# Calculated elastic constant C33 and Young's modulus of crystals of space group P31m

We calculated the elastic constant C33 and Young's modulus of 9 crystals of space group P31m with PET-OMat-S in UPET 0.3.1 and list the results below.

```
crystal        C33 (GPa)  Young's modulus (GPa)
AlGa2In3As6       112.61                  74.35
AlIn5N6           235.25                 163.07
In6AsN5           183.88                 117.74
AlGa2In3Sb6        82.69                  54.20
Al6AsN5           306.29                 228.95
Mg6Te5Se           59.50                  34.63
Si5PbC6           466.97                 359.13
Zn3Cd3TeSe3S2      96.35                  52.24
AlGa2In3P6        146.32                  94.89
```

Among these crystals, the Young's modulus is highest for Si5PbC6 (359.13 GPa) and lowest for Mg6Te5Se (34.63 GPa). Ordered by elastic constant C33, the crystals fall roughly into the same order of Young's modulus. The trend does not hold for Zn3Cd3TeSe3S2 relative to AlGa2In3Sb6. The elastic constant C33 is higher for Zn3Cd3TeSe3S2 (96.35 GPa) than for AlGa2In3Sb6 (82.69 GPa), while the Young's modulus is lower for Zn3Cd3TeSe3S2 (52.24 GPa) than for AlGa2In3Sb6 (54.20 GPa). Along the series AlGa2In3P6 94.89 GPa, AlGa2In3As6 74.35 GPa, AlGa2In3Sb6 54.20 GPa, only one element changes, moving down a group, and the Young's modulus falls at each step.